# Mean nearest-neighbour distance and lattice parameter b of selected crystals of space group Fmm2 that contain antimony

Calculation setup: PBE, code SIESTA. The table gives mean nearest-neighbour distance and lattice parameter b for 6 crystals of space group Fmm2 that contain antimony. The mean atomic mass is not a calculated result. It follows directly from the formula.

| crystal | mean nearest-neighbour distance (Å) | b (Å) | mean atomic mass (u) |
|---|---|---|---|
| Ag2AuSb3 | 2.908 | 10.22 | 129.7 |
| Na3VSb2Cl2 | 2.616 | 11.12 | 54.3 |
| Ga4In4SbAs5P2 | 2.546 | 8.46 | 81.0 |
| Ga4In4Sb5AsP2 | 2.615 | 8.81 | 92.7 |
| Na3SbSe2S2 | 2.641 | 10.92 | 51.6 |
| Al3GaSb2As2 | 2.572 | 8.50 | 68.0 |

Crystals with a larger mean nearest-neighbour distance tend to have a larger lattice parameter b as well, though not without exceptions. Compare Ag2AuSb3 with Na3VSb2Cl2: mean nearest-neighbour distance 2.908 Å against 2.616 Å, so Ag2AuSb3 has the larger mean nearest-neighbour distance. Its lattice parameter b, 10.22 Å, is still smaller than the 11.12 Å of Na3VSb2Cl2. Na3VSb2Cl2 and Ga4In4Sb5AsP2 have nearly the same mean nearest-neighbour distance (2.616 Å and 2.615 Å) but clearly different lattice parameter b (11.12 Å and 8.81 Å).